**Calculated outward shift of the neighbours, maximum gap near the Fermi level and maximum shift of a host atom for point defects in crystals that contain silicon**

This data set contains 7 point defects in crystals that contain silicon. For each, tblite 0.8.0 with GFN1-xTB provides the calculated outward shift of the neighbours, maximum gap near the Fermi level and maximum shift of a host atom.

```
crystal,crystal structure,defect,mean outward shift of neighbours (Å),max. gap near the Fermi level (eV),max. shift of a host atom (Å)
Si5SnC6,Cm,"Si vacancy (site 1 of 5), cell of 35 atoms",-0.1,0.620,0.65
SiC,P6_3mc,"Si vacancy (site 2 of 2), +4.5% biaxial strain in the (0001) plane, cell of 31 atoms",0.3,1.823,0.36
Si4SnC5,I-4,"C-on-Si antisite, cell of 40 atoms",-0.3,1.985,0.30
HfSi2N4,R3m,"Si-on-Hf antisite (4-fold site), cell of 28 atoms",-0.2,1.401,0.19
Si3Ge2,R3m,"Si-on-Ge antisite (site 1 of 4), cell of 40 atoms",0.0,0.327,0.05
SiGe,zinc blende,"Si-on-Ge antisite, cell of 54 atoms",0.0,0.336,0.05
Si5Ge3,C2/c,"Ge-on-Si antisite (site 3 of 3), cell of 32 atoms",0.0,0.308,0.04
```

The table's largest maximum shift of a host atom belongs to the Si vacancy in Si5SnC6 (0.65 Å), its smallest to the Ge-on-Si antisite in Si5Ge3 (0.04 Å). The maximum shift of a host atom and the maximum gap near the Fermi level tend to rise together: a larger maximum shift of a host atom usually comes with a larger maximum gap near the Fermi level. The Si vacancy in Si5SnC6 and the C-on-Si antisite in Si4SnC5 run against this tendency: the Si vacancy in Si5SnC6 has the larger maximum shift of a host atom (0.65 Å against 0.30 Å), yet its maximum gap near the Fermi level is smaller (0.620 eV against 1.985 eV).